**Crystals that contain cobalt: Young's modulus, density and Debye temperature**

Each row holds one of 13 crystals that contain cobalt, with its Young's modulus, density and Debye temperature as calculated by SevenNet-0 in SevenNet.

```
crystal          structure  Young's modulus (GPa)  density (g/cm³)  elastic Debye temperature (K)
LiCoIrSi             F-43m                    156            10.28                         350.63
Rb2Co3S4              Fmmm                     26             4.14                         184.72
Fe2Co5Ni3             P3m1                    177             9.21                         409.73
Mn2Fe2Co3Pt7          P4mm                    126            15.21                         250.78
Co2P          antifluorite                    153             7.15                         415.59
Co5Ni3Si3Ge5            Pm                    123             7.49                         351.60
VFeCoNi               Pmmm                    120             8.27                         344.18
CoNi4Si10             R-3m                     58             4.79                         293.75
In2Co3               P-3m1                     65             8.46                         220.85
MnFeCo2Pt4            Pmm2                    123            15.14                         240.56
LiCoIrSi              P3m1                    147            10.28                         339.24
Co3Pd2                C2/m                    108             9.95                         282.98
Ti2FeCoSb2             R3m                    108             7.35                         304.01
```

- A higher Young's modulus generally goes with a higher Debye temperature in this table.
- Compare Mn2Fe2Co3Pt7 with VFeCoNi: Mn2Fe2Co3Pt7 has a higher Young's modulus (126 GPa against 120 GPa), and still its Debye temperature is lower (250.78 K against 344.18 K).
- A further exception involves MnFeCo2Pt4 and CoNi4Si10. MnFeCo2Pt4 has the higher Young's modulus (123 GPa against 58 GPa), but its Debye temperature is lower (240.56 K against 293.75 K).
- The Young's modulus ranges from 26 GPa for Rb2Co3S4 to 177 GPa for Fe2Co5Ni3.

Calculations of this kind cannot tell whether every crystal here can be made. Some of them exist only on paper.